The density, formation energy and mean nearest-neighbour distance of 10 crystals that contain nitrogen were computed at the LDA level with VASP 6.6.1. The table below gives the results. LDA tends to give slightly too small volumes. The resulting densities are correspondingly slightly too high.

| crystal | density (g/cm³) | formation energy (eV/atom) | mean nearest-neighbour distance (Å) |
|---|---|---|---|
| Hf2TaNbCN3 (P4mm) | 13.03 | −1.5512 | 2.1853 |
| Ta6CN2 (P-31m) | 15.87 | −1.0112 | 2.1424 |
| VW3CN3 (P3m1) | 14.15 | −0.6823 | 2.1343 |
| V6BiN2 (P312) | 7.64 | −0.3281 | 2.0616 |
| ZrMo4N5 (Immm) | 8.89 | −0.8631 | 2.1153 |
| Y3Sc5N8 (Cmm2) | 5.18 | −2.1804 | 2.2467 |
| TaNbN2 (P-6) | 11.32 | −1.5749 | 2.0706 |
| Sb3N5 (Imm2) | 7.22 | 0.4118 | 2.0372 |
| GaB2PN2 (P3m1) | 4.38 | −0.5958 | 1.6400 |
| Zr5Hf3N8 (P3m1) | 10.02 | −2.1576 | 2.2475 |

The formation energy mostly fell as the mean nearest-neighbour distance rose across the table. Ta6CN2 (mean nearest-neighbour distance 2.1424 Å, formation energy −1.0112 eV/atom) and TaNbN2 (mean nearest-neighbour distance 2.0706 Å, formation energy −1.5749 eV/atom) did not fit: the crystal with the larger mean nearest-neighbour distance had the higher formation energy. For V6BiN2 the mean nearest-neighbour distance was 2.0616 Å and the formation energy −0.3281 eV/atom. For TaNbN2 the mean nearest-neighbour distance was close, at 2.0706 Å, but the formation energy was −1.5749 eV/atom.